# Films that contain oxygen: calculated ionisation energy, minimum direct gap and electron affinity

We calculated the ionisation energy, minimum direct gap and electron affinity for 16 films that contain oxygen and collected the results in the table below. The method was WC, and the program was SIESTA 5.4.2. Before these calculations, the crystal structures had been relaxed with r2SCAN.

| crystal | crystal structure | film | ionisation energy (eV) | minimum direct gap (eV) | electron affinity (eV) |
|---|---|---|---|---|---|
| Mg4ZnO5(100) | C2/m | 4.3 Å | 4.13 | 0.59 | 3.624 |
| LaYO3(10-10) | R32 | 3.5 Å | 4.78 | 3.90 | 1.097 |
| Ba2YNbO6(110) | Fm-3m | 5.9 Å | 4.81 | 2.79 | 2.047 |
| MgZnO2(010) | Pmc2_1 | 16.8 Å | 5.02 | 1.78 | 3.234 |
| Sr2GaSbO6(100) | I4/m | 11.0 Å | 5.84 | 0.93 | 4.912 |
| Li2TiO3(010) | C2/c | 4.3 Å | 5.88 | 2.13 | 3.749 |
| MgTi2O5(001) | Cmcm | 10.0 Å | 5.93 | 2.60 | 3.710 |
| LiTaO3(11-20) | R3c | 5.2 Å | 6.17 | 3.90 | 2.270 |
| CuPbAsO4(001) | P-1 | 15.0 Å | 6.38 | 1.64 | 4.733 |
| YAlO3(11-20) | R-3c | 10.5 Å | 6.47 | 4.15 | 2.320 |
| AlInO3(11-20) | R3c | 7.7 Å | 6.55 | 1.79 | 4.763 |
| SiO2(001) | C2/c | 10.3 Å | 6.72 | 1.91 | 4.815 |
| ScTaO4(010) | P2/c | 17.0 Å | 6.75 | 4.00 | 2.794 |
| GaInO3(11-20) | R3c | 7.9 Å | 6.84 | 1.37 | 5.479 |
| ZrGeO4(001) | I4_1/a | 7.9 Å | 7.31 | 3.78 | 3.541 |
| Al3GaO6(11-20) | R-3 | 9.8 Å | 7.78 | 3.41 | 4.367 |

The largest electron affinity in the table belonged to GaInO3(11-20), with 5.479 eV, and the smallest to LaYO3(10-10), with 1.097 eV. When we sorted the crystals by electron affinity, the minimum direct gap mostly went the other way: where the electron affinity was larger, the minimum direct gap was usually smaller. The trend did not hold for every pair. SiO2(001) had the larger electron affinity (4.815 eV against 3.624 eV), yet its minimum direct gap (1.91 eV) was larger than that of Mg4ZnO5(100) (0.59 eV). The mean electron affinity was 1.821 eV for the 3 crystals that contain yttrium and 3.999 eV for all the others.